### Numerical experiment: mean nearest-neighbour distance, ionisation energy and band gap of sheets that contain antimony

PBEsol calculations in GPAW 26.7.0 supplied the mean nearest-neighbour distance, ionisation energy and band gap of the 10 sheets that contain antimony in the following table.

```
crystal,mean nearest-neighbour distance (Å),ionisation energy (eV),band gap (eV)
SbI3,3.01,6.1,2.180
SbAsI6,2.87,6.0,2.056
Bi2Sb4Te3Se6,2.85,5.4,0.711
Bi4Sb2Se9,2.82,5.6,0.609
Bi3Sb3Te2Se3S4,2.78,5.6,0.685
ScInSb4Se8Br2,2.66,5.5,1.178
SbCl3,2.66,7.1,2.777
CdSnSb2S6,2.45,5.7,0.756
SbP,2.41,4.0,0.247
BiSbN2F2,2.07,6.3,1.816
```

SbCl3 shows the largest band gap in the table (2.777 eV), SbP the smallest (0.247 eV). On the whole, the ionisation energy is higher where the band gap is larger. Bi2Sb4Te3Se6 and Bi4Sb2Se9 do not fit the pattern. With 0.711 eV, Bi2Sb4Te3Se6 has a larger band gap than Bi4Sb2Se9 with 0.609 eV, yet the ionisation energy of Bi2Sb4Te3Se6 (5.4 eV) is lower than that of Bi4Sb2Se9 (5.6 eV).